## Crystals of space group P4_2/mmc, Young's modulus and elastic constant C12

Here are Young's modulus and elastic constant C12 for 7 crystals of space group P4_2/mmc. All values come from PET-OMAD-S calculations run in UPET.

| crystal | Young's modulus (GPa) | C12 (GPa) |
|---|---|---|
| AlWMo2 | 336.6 | 121.0 |
| Ti2AlW | 165.1 | 99.7 |
| PdO | 95.4 | 98.9 |
| PtS | 81.9 | 67.0 |
| PdS | 50.8 | 54.0 |
| AgGeAs | 36.2 | 42.8 |
| SrAgAs | 31.2 | 11.5 |

The Young's modulus runs from 31.2 GPa for SrAgAs up to 336.6 GPa for AlWMo2. Every crystal holds the same place whether we rank by elastic constant C12 or by Young's modulus.